For 14 single layers that contain sulfur we calculated the mean nearest-neighbour distance and minimum direct gap with PBEsol, running VASP, and the results are summarised below.

| crystal | mean nearest-neighbour distance (Å) | minimum direct gap (eV) |
|---|---|---|
| HfSn3Se6S2 | 2.64 | 0.25 |
| Zr4TeSe4S3 | 2.61 | 0.27 |
| Sc2Sb2Te5S | 2.76 | 0.84 |
| HfSn2Se5S | 2.63 | 0.90 |
| HfSnS4 | 2.54 | 0.98 |
| InSb3S6 | 2.62 | 1.19 |
| Bi3SbTe4SeS | 2.94 | 1.20 |
| Ga6Te3SeS2 | 2.44 | 1.47 |
| PbS | 2.66 | 1.54 |
| ZnAl2S4 | 2.26 | 1.66 |
| Pt3SnS8 | 2.39 | 1.68 |
| W3SeS5 | 2.41 | 1.90 |
| Al4Se3S | 2.40 | 2.04 |
| AlPS4 | 2.10 | 2.20 |

Of these crystals, Bi3SbTe4SeS has the largest mean nearest-neighbour distance, at 2.94 Å, whilst AlPS4 has the smallest mean nearest-neighbour distance, at 2.10 Å. The mean nearest-neighbour distance generally runs against the minimum direct gap: where one is larger, the other is usually smaller. Compare Bi3SbTe4SeS and Zr4TeSe4S3: 1.20 eV against 0.27 eV for the minimum direct gap, but 2.94 Å against 2.61 Å for the mean nearest-neighbour distance, so the mean nearest-neighbour distance of Bi3SbTe4SeS is larger despite its larger minimum direct gap. Likewise, PbS has a larger minimum direct gap than HfSnS4 (1.54 eV and 0.98 eV respectively), although the mean nearest-neighbour distance of PbS, 2.66 Å, is larger than that of HfSnS4, 2.54 Å.